## Calculated degree of spin polarisation near the Fermi level, Fermi velocity and volume per atom for a set of crystals of three elements

The following table reports calculated values of the degree of spin polarisation near the Fermi level, Fermi velocity and volume per atom for 11 crystals of three elements, obtained at the PBE level in VASP.

```
crystal,degree of spin polarisation (%),mean Fermi velocity (×10⁵ m/s),volume per atom (Å³)
GaCo2Sn (P4/mmm),16,4.60,13.882
MnCuSb (half-Heusler),28,5.55,18.804
LuFeC2 (Amm2),29,2.25,11.627
Mn2CdSb (P-6m2),39,3.28,20.983
CrAuSe2 (P-3m1),40,3.86,19.957
Mn2ZnCu (P4/mmm),59,2.75,13.526
CoNiCu2 (P2/m),64,2.60,11.440
CoCu2Pt (Cmmm),71,2.69,12.923
NiCuPt (half-Heusler),75,1.76,14.961
LiMnO2 (R3m),81,1.42,9.648
TiAlAs2 (P-4m2),83,2.02,24.278
```

Taken together, the entries show the Fermi velocity falling as the degree of spin polarisation near the Fermi level grows in most cases, so that a higher degree of spin polarisation near the Fermi level mostly goes with a lower Fermi velocity. One departure from the trend concerns Mn2ZnCu and LuFeC2. Although the degree of spin polarisation near the Fermi level of Mn2ZnCu is higher, at 59 % compared with 29 %, its Fermi velocity is higher, 2.75 ×10⁵ m/s against 2.25 ×10⁵ m/s. GaCo2Sn has the lowest degree of spin polarisation near the Fermi level in the table, 16 %, whereas that of TiAlAs2, 83 %, is the highest.